## Calculated Poisson's ratio and mean nearest-neighbour distance of crystals of three elements

Below are 8 crystals of three elements with their Poisson's ratio and mean nearest-neighbour distance. The values come from calculations with GFN1-xTB, run in tblite.

```
crystal           Poisson's ratio  mean nearest-neighbour distance (Å)
In2AsP (F-43m)               0.36                                2.593
In5As2P3 (R3m)               0.36                                2.592
Cu3BrCl2 (Immm)              0.36                                2.542
GaInAs2 (P-4m2)              0.36                                2.520
Al3Ga4As7 (P1)               0.30                                2.440
Be4Te3Se (P-4m2)             0.22                                2.353
In3BP4 (P-43m)               0.34                                2.268
TiSi3C4 (P3m1)               0.30                                1.922
```

The mean nearest-neighbour distance and the Poisson's ratio tend to rise together. A larger mean nearest-neighbour distance mostly goes with a higher Poisson's ratio. Compare Al3Ga4As7 and In3BP4. Al3Ga4As7 has a larger mean nearest-neighbour distance, 2.440 Å against 2.268 Å. Yet its Poisson's ratio is lower, 0.30 against 0.34. The mean nearest-neighbour distance ranges from 1.922 Å for TiSi3C4 to 2.593 Å for In2AsP.